**Band gap and lattice parameter c across crystals of space group I-4m2 that contain arsenic**

Here are 8 crystals of space group I-4m2 that contain arsenic with their band gap and lattice parameter c. The values come from LDA calculations run in SIESTA 5.4.2.

| crystal | band gap (eV) | c (Å) |
|---|---|---|
| In3SbAs2 | 0.000 | 18.4911 |
| GaIn2As3 | 0.000 | 17.7624 |
| Ga3AsP2 | 1.351 | 16.4677 |
| Al2CuAsS2 | 1.007 | 15.9393 |
| AlGa2As2N | 0.000 | 15.7180 |
| Ga3As2N | 0.000 | 15.6132 |
| RbMg2AsSe | 0.625 | 14.6474 |
| RbZn2AsSe | 0.000 | 13.8256 |

I don't see any clear relation between lattice parameter c and band gap in this table. The largest lattice parameter c belongs to In3SbAs2 (18.4911 Å), the smallest to RbZn2AsSe (13.8256 Å).